In this exercise we look at 11 crystals that contain silicon. Their minimum direct gaps were calculated with GFN1-xTB, using tblite 0.8.0, and are listed in the table. The crystal structures were relaxed beforehand with r2SCAN, a different method from the one used for these values. One column is not a calculated result: the mean atomic mass, which is fixed by the formula.

<table>
<tr><th>crystal</th><th>minimum direct gap (eV)</th><th>mean atomic mass (u)</th></tr>
<tr><td>Si7Ge (C2/m)</td><td>0.51</td><td>34</td></tr>
<tr><td>Y3Si6N11 (P4bm)</td><td>0.53</td><td>29</td></tr>
<tr><td>Si7Sn (R3m)</td><td>0.76</td><td>39</td></tr>
<tr><td>ZrSi7C8 (P3m1)</td><td>0.98</td><td>24</td></tr>
<tr><td>TiSi4C5 (Imm2)</td><td>1.00</td><td>22</td></tr>
<tr><td>HfSi7C8 (R3m)</td><td>1.57</td><td>29</td></tr>
<tr><td>Si4SnC5 (Imm2)</td><td>1.83</td><td>29</td></tr>
<tr><td>Si4GeC5 (Imm2)</td><td>2.16</td><td>25</td></tr>
<tr><td>Si7SnC8 (P3m1)</td><td>2.62</td><td>26</td></tr>
<tr><td>Si7GeC8 (R3m)</td><td>2.81</td><td>23</td></tr>
<tr><td>SiC (P6_3mc)</td><td>3.02</td><td>20</td></tr>
</table>

A higher mean atomic mass mostly goes with a smaller minimum direct gap in this table. Compare Si7SnC8 with TiSi4C5. The mean atomic mass of Si7SnC8 is higher (26 u against 22 u), while its minimum direct gap is larger (2.62 eV against 1.00 eV). Grouping the crystals helps here: the 8 that contain carbon have a mean minimum direct gap of 2.00 eV, the rest a mean of 0.60 eV.